Listed below are 9 crystals of space group I-42d together with their c-axis lattice thermal conductivity at 300 K, band gap and maximum zone-centre phonon frequency without LO shift. All values were calculated with r2SCAN using the unnamed code.

| crystal | c-axis lattice thermal conductivity at 300 K (W/(m K)) | band gap (eV) | max. phonon at Γ, no LO shift (cm⁻¹) |
|---|---|---|---|
| BeGeAs2 | 45.51 | 0.920 | 542.51 |
| GaAlP2 | 45.07 | 1.914 | 445.16 |
| ZnBeS2 | 19.41 | 3.562 | 557.15 |
| CdPbP2 | 17.30 | 0.000 | 308.69 |
| CdGeP2 | 14.87 | 1.247 | 382.50 |
| In2SbAs | 12.65 | 0.000 | 211.53 |
| CdSnAs2 | 9.20 | 0.000 | 226.26 |
| Cd2SeS | 9.03 | 1.260 | 275.38 |
| GaAgSe2 | 0.92 | 0.840 | 240.03 |

The 3 crystals that contain arsenic have a mean band gap of 0.307 eV, the others one of 1.470 eV. A tendency can be seen for the maximum zone-centre phonon frequency without LO shift to be higher in crystals whose band gap is larger. An exception is found for Cd2SeS and BeGeAs2: the band gap of Cd2SeS is larger (1.260 eV against 0.920 eV), yet its maximum zone-centre phonon frequency without LO shift is lower (275.38 cm⁻¹ against 542.51 cm⁻¹). The tendency is also broken by GaAgSe2 and CdPbP2. With 0.840 eV, the band gap of GaAgSe2 is larger than the 0.000 eV of CdPbP2, whereas its maximum zone-centre phonon frequency without LO shift of 240.03 cm⁻¹ is lower than the 308.69 cm⁻¹ of CdPbP2.